**Crystals that contain gallium: Young's modulus and elastic constant C12**

Calculations with PET-OMAD-S in UPET gave the Young's modulus and elastic constant C12 of 8 crystals that contain gallium, which are collected in the table.

\begin{tabular}{lrrr}
\hline
crystal & structure & Young's modulus (GPa) & C12 (GPa) \\
\hline
GaN & wurtzite & 258.6 & 130.2 \\
GaIn5Bi6 & P-4m2 & 35.8 & 44.6 \\
AlGaAg2Se4 & I-4 & 39.1 & 53.9 \\
Al3GaPN3 & P3m1 & 186.2 & 101.8 \\
NbGaC2 & P-3m1 & 169.0 & 183.7 \\
Sc4ZnGa2Ru & R-3m & 109.3 & 66.5 \\
Al2GaIn3Sb6 & P3m1 & 58.3 & 29.3 \\
Ga5Sb4P & R3m & 70.3 & 33.3 \\
\hline
\end{tabular}

A higher elastic constant C12 mostly goes together with a higher Young's modulus in this table. Compared with Al2GaIn3Sb6, GaIn5Bi6 has a higher elastic constant C12, 44.6 GPa against 29.3 GPa. Its Young's modulus, however, is lower: 35.8 GPa against 58.3 GPa. Among these crystals the elastic constant C12 is highest for NbGaC2 (183.7 GPa) and lowest for Al2GaIn3Sb6 (29.3 GPa).